**Computed Young's modulus, mean nearest-neighbour distance, Poisson's ratio and transverse speed of sound for crystals that contain antimony**

Here we look at 9 crystals that contain antimony. For each one, r2SCAN+D3(BJ) calculations in VASP 6.6.1 gave the Young's modulus, mean nearest-neighbour distance, Poisson's ratio and transverse speed of sound shown in the table.

| crystal | structure | Young's modulus (GPa) | mean nearest-neighbour distance (Å) | Poisson's ratio | transverse speed of sound (km/s) |
|---|---|---|---|---|---|
| BiSb7 | R3m | 62.65 | 2.926 | 0.232 | 1.90 |
| GaInSb2 | P3m1 | 65.84 | 2.696 | 0.275 | 2.14 |
| In3Sb2P | Imm2 | 66.74 | 2.643 | 0.286 | 2.18 |
| AlGaIn2Sb4 | Pmm2 | 69.24 | 2.704 | 0.275 | 2.25 |
| AlSb | wurtzite | 80.66 | 2.662 | 0.267 | 2.74 |
| GaSb | zinc blende | 80.96 | 2.641 | 0.252 | 2.40 |
| Al4Ga2Sb3As3 | Pm | 96.59 | 2.513 | 0.257 | 2.92 |
| Ga3SbAsP | Imm2 | 98.09 | 2.450 | 0.270 | 2.74 |
| Al4Ga2Sb3As2P | Pm | 98.38 | 2.488 | 0.254 | 3.00 |

Crystals with a larger mean nearest-neighbour distance mostly have a lower Young's modulus. Not every pair follows this. For AlGaIn2Sb4 and GaInSb2 the mean nearest-neighbour distance is 2.704 Å and 2.696 Å, and the Young's modulus is 69.24 GPa and 65.84 GPa, so AlGaIn2Sb4 has the larger mean nearest-neighbour distance but the higher Young's modulus.